### Maximum atomic spin moment, layer spacing, energy above the bulk and work function across sheets that contain vanadium

Below are the maximum atomic spin moment, layer spacing, energy above the bulk and work function of 12 sheets that contain vanadium, each calculated with rev-vdW-DF2 using VASP 6.6.1.

```
crystal       form  max. spin moment of an atom (μB)  layer spacing (Å)  energy above the bulk (J/m²)  work function (eV)
VCl3      2 layers                              1.84               5.77                         0.237                5.99
HfVTe4    2 layers                              1.43               6.63                         0.425                5.10
VBr3      2 layers                              1.91               6.10                         0.249                5.73
HfVTe2S2  2 layers                              1.23               6.43                         0.419                5.26
VClO      2 layers                              1.87               7.86                         0.227                5.36
HfVSe4    2 layers                              1.19               6.10                         0.370                5.59
VFeBr6    2 layers                              3.56               6.00                         0.254                6.01
VS2       3 layers                              0.76               5.96                         0.417                6.19
VSnSe4    2 layers                              0.36               5.88                         0.354                5.64
VFe2Se4   2 layers                              2.33               6.25                         0.412                4.96
VCrCl6    2 layers                              2.87               5.73                         0.229                6.05
VTeSe     2 layers                              0.85               6.30                         0.373                5.03
```

On the whole, a larger work function mostly comes with a smaller layer spacing here. VClO and VFe2Se4 do not fit the tendency. With 5.36 eV against 4.96 eV, VClO has the larger work function, while its layer spacing of 7.86 Å is larger than the 6.25 Å of VFe2Se4. VFeBr6 compared with VSnSe4 is a further case. Its work function is larger (6.01 eV vs. 5.64 eV), and its layer spacing is nevertheless larger (6.00 Å vs. 5.88 Å). For the 3 entries that contain tellurium, the mean work function comes to 5.13 eV. For the others it is 5.72 eV.